The table below lists the defect formation energy and maximum gap near the Fermi level of 10 copper interstitials in crystals that contain sulfur, calculated with PBEsol in GPAW.

\begin{tabular}{lrrrr}
\hline
crystal & crystal structure & defect & defect formation energy (eV) & max. gap near the Fermi level (eV) \\
\hline
InTlS2 & R-3m & Cu interstitial, cell of 29 atoms & 1.12 & 0.259 \\
In2S3 & R-3c & Cu interstitial, cell of 31 atoms & 1.15 & 0.391 \\
Ga2TeS2 & I4\_1md & Cu interstitial, cell of 31 atoms & 1.29 & 1.526 \\
ZnCdHg2S4 & Amm2 & Cu interstitial, cell of 33 atoms & 1.43 & 0.532 \\
Cd2SeS & P3m1 & Cu interstitial, cell of 37 atoms & 1.74 & 0.440 \\
Zn2CdSeS2 & I-4m2 & Cu interstitial, cell of 31 atoms & 2.30 & 1.004 \\
GaCuS2 & I-42d & Cu interstitial, cell of 33 atoms & 2.37 & 0.569 \\
MgZn2S3 & I-4m2 & Cu interstitial, cell of 31 atoms & 2.68 & 1.908 \\
ZnS & wurtzite & Cu interstitial, cell of 37 atoms & 2.77 & 1.721 \\
AlCuS2 & I-42d & Cu interstitial, cell of 33 atoms & 2.81 & 1.277 \\
\hline
\end{tabular}

- In most cases a crystal with a larger maximum gap near the Fermi level than another also has a higher defect formation energy.
- Not every pair follows this. For the Cu interstitial in Ga2TeS2 and the Cu interstitial in GaCuS2 the maximum gap near the Fermi level is 1.526 eV and 0.569 eV, and the defect formation energy is 1.29 eV and 2.37 eV, so the Cu interstitial in Ga2TeS2 has the larger maximum gap near the Fermi level but the lower defect formation energy.
- The Cu interstitial in AlCuS2 has the highest defect formation energy, 2.81 eV, and the Cu interstitial in InTlS2 the lowest, 1.12 eV.

All defects here are neutral. Their energies assume that atoms are exchanged with the pure elements.